### Calculated electron affinity, ionisation energy and minimum direct gap of films that contain titanium

Each row is one of 9 films that contain titanium. The columns give the electron affinity, ionisation energy and minimum direct gap. These were calculated in VASP with LAK. The geometries used here were relaxed with another method, PBE.

| crystal | crystal structure | film | electron affinity (eV) | ionisation energy (eV) | minimum direct gap (eV) |
|---|---|---|---|---|---|
| TiO2(001) | Pnma | 9.1 Å | 3.900 | 6.9 | 3.140 |
| ZrTiO4(010) | P2_12_12 | 10.3 Å | 3.778 | 7.1 | 3.333 |
| HfTiO4(010) | P2_1/m | 7.3 Å | 3.778 | 7.8 | 4.056 |
| TiSnPb2O6(100) | I4/m | 11.4 Å | 3.744 | 6.2 | 2.536 |
| Mg2TiGeO6(0001) | – | 9 Å, Ge at the surface | 3.688 | 7.6 | 4.048 |
| Mg2TiSiO6(0001) | – | 9 Å, Si at the surface | 3.664 | 7.7 | 4.014 |
| Mg2TiSnO6(0001) | – | 9 Å, Sn at the surface | 3.424 | 6.0 | 2.541 |
| TiSiC2(11-20) | R3m | 9.6 Å | 3.383 | 4.4 | 1.178 |
| MgTiO3(0001) | – | 9 Å, Ti at the surface | 1.915 | 4.6 | 2.834 |

Crystals with a larger minimum direct gap mostly have a higher ionisation energy. Compare MgTiO3(0001) and TiSnPb2O6(100). MgTiO3(0001) has a larger minimum direct gap, 2.834 eV against 2.536 eV. Yet its ionisation energy is lower, 4.6 eV against 6.2 eV. The largest value of the minimum direct gap is 4.056 eV, for HfTiO4(010). The smallest is 1.178 eV, for TiSiC2(11-20).